# Calculated values of formation energy and mean nearest-neighbour distance for crystals of four elements

In the table that follows, 12 crystals of four elements are listed together with their formation energy and mean nearest-neighbour distance. These values were not measured but calculated, with PBEsol in VASP.

```
crystal             formation energy (eV/atom)  mean nearest-neighbour distance (Å)
CeLuB6C6 (R3m)                         -0.0579                                1.650
Rb2Se3N2O3 (Pm)                        -0.5008                                1.829
Al6GaInN8 (Pm)                         -1.1817                                1.906
Fe2CoPtB4 (Pm)                         -0.3101                                1.967
ScAlBiN3 (P3m1)                        -0.7233                                2.219
Si2Ge3Sn2C (Pmm2)                       0.2558                                2.240
Ga4InAsP4 (I-4)                        -0.3417                                2.382
Al3GaAs2P2 (P-4m2)                     -0.4515                                2.404
Mg2ZnCuS4 (P4mm)                       -0.8651                                2.457
ZrTiSe2S2 (Cmmm)                       -1.1987                                2.484
GaIn3Sb2As2 (P3m1)                     -0.0821                                2.653
K12TeSeC2 (P2/m)                        0.2610                                3.049
```

Of all the crystals listed, K12TeSeC2 had the highest formation energy and ZrTiSe2S2 the lowest. Across these crystals, the mean nearest-neighbour distance did not follow the formation energy in any recognisable way. Splitting the table into the 3 crystals that contain carbon and the rest gave mean values of the formation energy of 0.1530 eV/atom and -0.6283 eV/atom, respectively.

Not all of these crystals were necessarily possible to make. The calculations did not decide this, and some existed only on paper.